We calculated the mean nearest-neighbour distance, minimum direct gap and interlayer binding energy for 6 sheets that contain tellurium using PBE+D3(BJ) in GPAW, and the results are gathered in the table.

```
crystal	form	mean nearest-neighbour distance (Å)	minimum direct gap (eV)	binding energy of the two layers (J/m²)
InTe	parallel, Te over In	2.82	1.10	0.3047
WTeSe	turned 180°, Te over W	2.60	0.97	0.6004
GaInTe2	parallel, Te over a hollow	2.69	0.93	0.3111
MoTeSe	turned 180°, Te over Mo	2.60	0.86	0.5805
BiSbTe3	parallel, Te over Sb	3.05	0.60	0.3853
SbAsTeSe2	turned 180°, Se over As	2.77	0.55	0.4072
```

Looking down the table, you will see that a smaller mean nearest-neighbour distance mostly comes with a higher interlayer binding energy, although not in every case. There are exceptions, BiSbTe3 among them. Its interlayer binding energy (0.3853 J/m²) is higher than that of InTe (0.3047 J/m²), while its mean nearest-neighbour distance (3.05 Å) is larger than that of InTe (2.82 Å).